Calculated shear modulus and elastic constant C11 of crystals that contain tantalum

Using UPET, PET-OMat-S calculations were carried out for 9 crystals that contain tantalum. The table holds their calculated shear modulus and elastic constant C11.

\begin{tabular}{lrrr}
\hline
crystal & structure & shear modulus (GPa) & C11 (GPa) \\
\hline
Ta6PdPt & P4/mmm & 59.4 & 283 \\
TaPt3 & Cu3Au type & 60.5 & 342 \\
Ta6AlPt & Pm-3 & 74.1 & 347 \\
TaVC2 & P-6m2 & 75.9 & 314 \\
TiTa2NbCo8 & P3m1 & 94.0 & 359 \\
Ta2GaC & R3m & 106.8 & 329 \\
ZrTiTaN3 & P3m1 & 124.0 & 423 \\
Ta2Nb2WB5 & R-3m & 157.6 & 449 \\
Hf3TaC4 & R-3m & 183.2 & 487 \\
\hline
\end{tabular}

The shear modulus was highest for Hf3TaC4, with 183.2 GPa, and lowest for Ta6PdPt, with 59.4 GPa. Where the shear modulus was higher, the elastic constant C11 was usually higher too. TaVC2 and TaPt3 went against this tendency. TaVC2 had the higher shear modulus (75.9 GPa against 60.5 GPa), yet its elastic constant C11 (314 GPa) was lower than that of TaPt3 (342 GPa). The comparison of Ta2GaC with Ta6AlPt also went against the tendency: with the higher shear modulus of the two (106.8 GPa against 74.1 GPa), Ta2GaC still had the lower elastic constant C11 (329 GPa against 347 GPa). For the 3 entries that contain platinum, the mean shear modulus came to 64.7 GPa. For the others it came to 123.6 GPa.